This update covers 8 crystals of space group Fm-3m, with the band gap and density of each calculated with PBE in ABINIT 10.8.3.

```
crystal,band gap (eV),density (g/cm³)
Os3Si,0.000,17.57
InPb3,0.000,9.84
CoCu3,0.000,8.79
Pb2SbPO6,1.937,8.48
Li3Bi,0.369,5.02
Li3Sb,0.707,3.37
Rb2SiF6,6.995,3.23
Li3As,1.161,2.75
```

As a rough rule here, the larger the band gap, the lower the density. The trend does not hold for Pb2SbPO6 compared with Li3Sb. With 1.937 eV against 0.707 eV, Pb2SbPO6 has the larger band gap, but its density of 8.48 g/cm³ is higher than that of Li3Sb, which is 3.37 g/cm³. Here is the density along one group: Li3As 2.75 g/cm³, Li3Sb 3.37 g/cm³, Li3Bi 5.02 g/cm³. It increases at every step. With PBE, volumes usually come out slightly large, so the densities here are likely a bit low.